## Crystals that contain gallium: effective hole mass and band gap

The table lists the effective hole mass and band gap of 7 crystals that contain gallium. All values were calculated with MS2 in VASP 6.6.1. The crystal structures had been relaxed with PBE before these calculations.

| crystal | structure | hole mass (mₑ) | band gap (eV) |
|---|---|---|---|
| Lu4Al3GaO12 | R3 | 1.68 | 4.07 |
| Al7GaN8 | P3m1 | 0.76 | 3.55 |
| Lu4AlGa3O12 | R3 | 1.89 | 3.46 |
| LiMg6GaO8 | P4/mmm | 1.41 | 2.69 |
| AlGa4N5 | I-4m2 | 0.40 | 1.98 |
| Ga3InN4 | Pm | 0.28 | 0.81 |
| AlGaIn2As2P2 | P1 | 0.16 | 0.79 |

Crystals with a larger band gap mostly have a larger effective hole mass as well. The tendency has exceptions. Lu4Al3GaO12 and Lu4AlGa3O12 do not fit the tendency. The band gap is 4.07 eV for Lu4Al3GaO12 and 3.46 eV for Lu4AlGa3O12. The effective hole mass is 1.68 mₑ for Lu4Al3GaO12 and 1.89 mₑ for Lu4AlGa3O12, so the effective hole mass of Lu4Al3GaO12 is smaller. Averaged over the 3 crystals that contain oxygen, the effective hole mass is 1.66 mₑ. Averaged over all others, it is 0.40 mₑ.